## Table of longitudinal speed of sound and mean nearest-neighbour distance for crystals that contain platinum

In the following table, 8 crystals that contain platinum are compared by their longitudinal speed of sound and mean nearest-neighbour distance, as calculated with r2SCAN in VASP.

```
crystal,structure,longitudinal speed of sound (km/s),mean nearest-neighbour distance (Å)
CsRbPtI6,F-43m,1.91,3.000
MnPt,R-3m,4.23,2.698
TaPt5,C2/m,4.43,2.744
HfPtGe,half-Heusler,4.48,2.654
Pd3PtS4,Fmmm,4.61,2.324
TaPtSi,Pnma,4.86,2.472
ZrPtGe,half-Heusler,4.93,2.672
PtSi,P4/nmm,4.95,2.414
```

In most cases, a crystal with a higher longitudinal speed of sound than another has the smaller mean nearest-neighbour distance of the two. Compared with Pd3PtS4, ZrPtGe has a higher longitudinal speed of sound (4.93 km/s versus 4.61 km/s) but a larger mean nearest-neighbour distance (2.672 Å versus 2.324 Å), contrary to the general pattern. At 3.000 Å, CsRbPtI6 has the largest mean nearest-neighbour distance in the table, and Pd3PtS4, at 2.324 Å, has the smallest.